**Elastic constant C33 and bulk modulus across crystals that contain silicon**

For 15 crystals that contain silicon, the elastic constant C33 and bulk modulus were calculated with SevenNet-0 using SevenNet 0.13.0, and the results are collected below. These results do not settle whether each crystal can be made in practice, and some of the crystals are purely hypothetical.

```
crystal       structure  C33 (GPa)  bulk modulus (GPa)
Si5Sn3              R3m       91.1               58.84
ZrSiS4         I4_1/amd      187.8               73.12
Si9Ge               I-4      139.5               89.10
Pd4Si3Ge             R3      167.8              110.98
ZrSi5Ge3C3         P3m1      220.5              115.27
Mn2Al2SiGe       P4/nmm      221.5              116.41
ZnCo3Si5           P3m1      174.3              149.90
Fe4Si3Sn             R3      232.7              151.15
Ni2PtSi6          P-3m1      191.8              157.21
Co2Ni2RuSi10       R-3m      217.9              168.47
ZnSiO3              R-3      258.9              180.30
Si7GeC8             R3m      416.5              203.28
Ni3RuSi2          P-3m1      281.9              216.67
Zr3Si3N8           R-3m      435.7              237.83
CoCuW8Si2          P422      344.6              296.69
```

CoCuW8Si2 has the highest bulk modulus in the table, at 296.69 GPa, and Si5Sn3 the lowest, at 58.84 GPa. In general, where the elastic constant C33 is higher, the bulk modulus is higher too, with some exceptions. Mn2Al2SiGe and Ni2PtSi6 go against this: Mn2Al2SiGe has an elastic constant C33 of 221.5 GPa and Ni2PtSi6 one of 191.8 GPa, but the bulk modulus is 116.41 GPa for Mn2Al2SiGe and 157.21 GPa for Ni2PtSi6, so that of Mn2Al2SiGe is lower. On average, the bulk modulus comes to 205.02 GPa for the 3 crystals that contain cobalt and to 142.51 GPa for the remaining ones.